## Results for films with (110) faces: surface energy, ionisation energy and mean nearest-neighbour distance

This table holds surface energy, ionisation energy and mean nearest-neighbour distance of 11 films with (110) faces, all worked out by calculation in Quantum ESPRESSO with PBEsol.

```
crystal        crystal structure    film  surface energy (J/m²)  ionisation energy (eV)  mean nearest-neighbour distance (Å)
Sc3Ga2N5(110)             I4/mmm   4.4 Å                    1.1                     3.9                                2.093
LaTaN2O(110)                Fmmm   5.6 Å                    1.2                     4.1                                2.029
CaTe(110)              rock salt   8.9 Å                    0.7                     4.4                                3.046
RbBr(110)              CsCl type   8.6 Å                    0.2                     5.2                                3.494
Al2AsP(110)               Pmn2_1   3.4 Å                    0.7                     5.8                                2.325
GaN(110)             zinc blende  15.9 Å                    1.9                     5.8                                1.922
CdZnS2(110)                I-42d   7.9 Å                    0.5                     6.0                                2.325
ZnBeO2(110)                I-42d   6.0 Å                    1.2                     6.3                                1.662
LiCl(110)              rock salt   3.6 Å                    0.3                     7.0                                2.287
TiO2(110)               P4_2/mnm   6.5 Å                    0.5                     7.6                                1.846
SiO2(110)                 rutile  11.9 Å                    1.3                     8.0                                1.731
```

GaN(110) has the highest surface energy in the table, at 1.9 J/m², and RbBr(110) the lowest, at 0.2 J/m². As a rule, though with exceptions, a crystal with a higher surface energy here has a smaller mean nearest-neighbour distance. Sc3Ga2N5(110) goes against this. Its surface energy is higher than that of TiO2(110) (1.1 J/m² against 0.5 J/m²), yet its mean nearest-neighbour distance is larger (2.093 Å against 1.846 Å). Among the crystals, the 3 that contain nitrogen average 1.4 J/m² in surface energy. The others average 0.7 J/m².